### Effective hole mass, volume per atom and band gap across crystals of space group P2

Here we give calculated effective hole mass, volume per atom and band gap for 12 crystals of space group P2. All values come from PBE runs in CP2K 2026.2.

```
crystal	hole mass (mₑ)	volume per atom (Å³)	band gap (eV)
LaYTaNbO8	1.866	13.275	3.5
CdHgTeS	0.538	28.561	0.4
ZrSiGePbO8	1.229	11.181	1.1
Zr3HfO8	2.308	12.608	4.3
TaAl2PO8	1.743	9.246	3.4
AlCuMo2O8	1.616	10.637	0.6
HfSiGePbO8	1.117	11.022	1.1
Lu2TaNbO8	1.968	12.146	3.5
SiGeSnS6	1.231	31.297	0.8
LuYTa2O8	2.456	12.345	4.1
YScTa2O8	2.935	12.371	4.2
ZrSnTeS3	2.415	34.031	1.0
```

For these crystals, knowing the volume per atom says little about the effective hole mass. For Lu2TaNbO8 and YScTa2O8, the volume per atom barely differs (12.146 Å³, 12.371 Å³), while the effective hole mass does (1.968 mₑ, 2.935 mₑ). Of all entries, ZrSnTeS3 has the largest volume per atom, at 34.031 Å³, and TaAl2PO8 the smallest, at 9.246 Å³. For the 3 crystals that contain sulfur, the mean volume per atom is 31.296 Å³, compared with 11.648 Å³ for all other entries.